You'll find 6 films with (010) faces listed below together with their density of states at the Fermi level and work function, each calculated with PBE using Quantum ESPRESSO.

| crystal | crystal structure | film | DOS at the Fermi level (states/eV per atom) | work function (eV) |
|---|---|---|---|---|
| HfMoP2(010) | Imm2 | 6.8 Å | 0.774 | 4.600 |
| NiPtSi2(010) | Pmc2_1 | 11.7 Å | 0.581 | 4.702 |
| NiPtSiGe(010) | – | 12 Å, Pt at the surface | 0.532 | 4.697 |
| Ni2PdPtSi2Ge2(010) | – | 12 Å, Pd at the surface | 0.513 | 4.302 |
| Ni2PtRuSi2Ge2(010) | – | 12 Å, Ru at the surface | 0.488 | 4.412 |
| ZrTi2N3(010) | Immm | 8.8 Å | 0.479 | 2.612 |

Of all the crystals here, HfMoP2(010) has the highest density of states at the Fermi level (0.774 states/eV per atom) and ZrTi2N3(010) the lowest (0.479 states/eV per atom). Broadly, the higher the density of states at the Fermi level, the larger the work function, though the rule is not strict. Take HfMoP2(010) and NiPtSi2(010), which do not fit: the density of states at the Fermi level of HfMoP2(010) is higher (0.774 states/eV per atom, against 0.581 states/eV per atom for NiPtSi2(010)), whilst its work function is smaller (4.600 eV, against 4.702 eV). If you take the 3 crystals that contain germanium, their mean density of states at the Fermi level comes to 0.511 states/eV per atom, against 0.611 states/eV per atom for the remainder.